### Comparing change in volume per atom and maximum gap near the Fermi level across point defects in crystals that contain oxygen

This table lists the change in volume per atom and maximum gap near the Fermi level of 13 point defects in crystals that contain oxygen. The values were calculated with PBE in the unnamed code.

| crystal | crystal structure | defect | change in volume (%) | max. gap near the Fermi level (eV) |
|---|---|---|---|---|
| Zr3HfO8 | Pmm2 | 12.5% F | -0.3 | 3.485 |
| BaBe3O4 | P-62c | N-doped, cell of 64 atoms | 0.4 | 3.319 |
| BaZrO3 | I4/mcm | Sc-doped, cell of 30 atoms | 0.1 | 3.184 |
| LiSiNO | Pca2_1 | Cd-doped, cell of 32 atoms | 5.1 | 2.973 |
| KSbO3 | R-3 | Sn-doped, cell of 40 atoms | 0.7 | 2.512 |
| Li2GeO3 | Cmc2_1 | N-doped, cell of 36 atoms | 0.8 | 1.884 |
| Hf2TiSnO8 | P2 | N-doped, cell of 48 atoms | 0.5 | 1.866 |
| KNbO3 | P4mm | Cl-doped, cell of 40 atoms | 7.9 | 1.696 |
| ZnO | wurtzite | 12.5% Mg | -0.2 | 1.027 |
| Ca2In2O5 | Ima2 | Ge-doped, cell of 36 atoms | -0.4 | 0.982 |
| TiNiO3 | R-3 | Ga-doped, cell of 40 atoms | 0.3 | 0.969 |
| GeSnO4 | Cmmm | Bi-doped, cell of 24 atoms | 6.9 | 0.528 |
| GaInCu2O4 | P-6m2 | N-doped, cell of 48 atoms | 0.1 | 0.234 |

The table spans values of the maximum gap near the Fermi level from 0.234 eV to 3.485 eV. The top value is found for Zr3HfO8 with 12.5% F. The bottom value is found for N-doped GaInCu2O4. The change in volume per atom does not show a clear connection to the maximum gap near the Fermi level here.